For 6 films that contain tin, we calculated the electron affinity and ionisation energy with optB88-vdW as implemented in VASP. The geometries come from an earlier relaxation with PBE.

| crystal | crystal structure | film | electron affinity (eV) | ionisation energy (eV) |
|---|---|---|---|---|
| SnPb2Te2Se(10-10) | P-3m1 | 15.7 Å | 4.17 | 4.65 |
| SnC(110) | zinc blende | 9.0 Å, H-capped | 3.13 | 4.79 |
| SnPbSeS(11-20) | R3m | 4.3 Å | 3.60 | 4.93 |
| GeSnTeSe(11-20) | R3m | 8.5 Å | 4.27 | 5.03 |
| SnPbTe3(11-20) | R3m | 4.3 Å | 4.93 | 5.04 |
| GeSnSe2(11-20) | R3m | 8.2 Å | 4.19 | 5.05 |

On the whole, the electron affinity and the ionisation energy rise together, with a larger electron affinity mostly matching a higher ionisation energy. The tendency does not hold for SnPb2Te2Se(10-10) and SnC(110). Although SnPb2Te2Se(10-10) has a larger electron affinity, 4.17 eV compared with 3.13 eV, its ionisation energy of 4.65 eV is lower than the 4.79 eV of SnC(110). SnPbTe3(11-20) shows the largest electron affinity, 4.93 eV. At the other end, SnC(110) has the smallest electron affinity, 3.13 eV.